For 9 crystals of space group F222 that contain silicon, the density of states near the Fermi level, lattice parameter b and lattice parameter a were calculated with PBEsol using GPAW, and the results are given below.

| crystal | DOS within 0.2 eV of the Fermi level (states/eV per atom) | b (Å) | a (Å) |
|---|---|---|---|
| ZrTaSi4 | 0.22 | 8.4338 | 4.925 |
| HfTaSi4 | 0.22 | 8.4084 | 4.902 |
| ZrNbSi4 | 0.22 | 8.4409 | 4.931 |
| TiTaSi4 | 0.26 | 8.2480 | 4.778 |
| TiNbSi4 | 0.26 | 8.2512 | 4.783 |
| ZrVSi4 | 0.30 | 8.3012 | 4.828 |
| TiVSi4 | 0.33 | 8.0548 | 4.660 |
| ScNbSi4 | 0.35 | 8.4023 | 4.911 |
| NbWSi4 | 0.44 | 8.2936 | 4.669 |

The largest lattice parameter b in the table belongs to ZrNbSi4 (8.4409 Å), the smallest to TiVSi4 (8.0548 Å). Where the lattice parameter b is larger, the lattice parameter a is usually larger too. The tendency does not hold for HfTaSi4 and ScNbSi4. With 8.4084 Å against 8.4023 Å, HfTaSi4 leads in lattice parameter b, while its lattice parameter a of 4.902 Å is smaller than the 4.911 Å of ScNbSi4.